8 point defects in crystals that contain arsenic. Columns: maximum gap near the Fermi level and maximum atomic spin moment. Values calculated with PBE, run in Quantum ESPRESSO.

```
crystal     crystal structure                                                               defect  max. gap near the Fermi level (eV)  max. spin moment of an atom (μB)
AuAsO4                   C2/c                                         Au vacancy, cell of 35 atoms                               1.046                              0.43
Al3Ga3AsP5                 P1                                           Pb-doped, cell of 36 atoms                               1.028                              0.10
LiAsO3                    R-3                                                               25% Sn                               2.590                              0.16
AlGa2As2P               I-4m2  Ga vacancy, +2% biaxial strain in the (001) plane, cell of 29 atoms                               0.730                              0.10
Al5As4P                   R3m                                    As interstitial, cell of 31 atoms                               0.403                              0.26
Li2NbAsO6                  R3                                           Sn-doped, cell of 40 atoms                               2.755                              0.13
Mg2As2O7                 C2/m                                                              4.76% P                               1.018                              0.37
Al2AsP                    R3m                           Al vacancy (next to 4 P), cell of 31 atoms                               1.041                              0.23
```

Maximum gap near the Fermi level is almost the same for the Au vacancy in AuAsO4 and the Al vacancy in Al2AsP, 1.046 eV and 1.041 eV. Maximum atomic spin moment differs clearly: 0.43 μB and 0.23 μB. Maximum atomic spin moment versus maximum gap near the Fermi level: no discernible pattern.